## Computed density, maximum zone-centre phonon frequency without LO shift and bulk modulus for a set of crystals that contain nitrogen

For 11 crystals that contain nitrogen, the density, maximum zone-centre phonon frequency without LO shift and bulk modulus were calculated with PET-OMat-S+D3(BJ), using UPET. The results are given in the table below.

```
crystal    structure  density (g/cm³)  max. phonon at Γ, no LO shift (cm⁻¹)  bulk modulus (GPa)
Y2InN3          Immm             6.67                                514.80               159.7
Sc4InN5         I4/m             5.26                                554.09               200.0
YSc2In3N6         Cm             6.71                                596.65               177.8
Y3Sc4N7         C2/m             5.13                                625.41               178.9
YAlInN3         P2_1             5.31                                704.77               141.8
ZrHfN2Cl2       C2/m             6.01                                721.52                54.9
AlInAsN3        P2_1             5.50                                789.27               126.9
In2B3PN4        Imm2             5.59                                909.19               192.6
Si3Ge3N8         P-6             4.31                                979.08               202.2
SbPN2Cl4          Cm             2.71                               1034.20                 8.8
AlB3P2N2        Imm2             2.25                               1166.38                56.6
```

The density and the maximum zone-centre phonon frequency without LO shift mostly move in opposite directions. A crystal with a higher density usually has a lower maximum zone-centre phonon frequency without LO shift. Comparing ZrHfN2Cl2 with Sc4InN5 shows an exception. The density of ZrHfN2Cl2 is higher (6.01 g/cm³ against 5.26 g/cm³), while its maximum zone-centre phonon frequency without LO shift is higher (721.52 cm⁻¹ against 554.09 cm⁻¹). The 3 crystals that contain phosphorus have a mean maximum zone-centre phonon frequency without LO shift of 1036.59 cm⁻¹. For the others, the mean is 685.70 cm⁻¹. The highest maximum zone-centre phonon frequency without LO shift in the table belongs to AlB3P2N2 (1166.38 cm⁻¹), and the lowest belongs to Y2InN3 (514.80 cm⁻¹).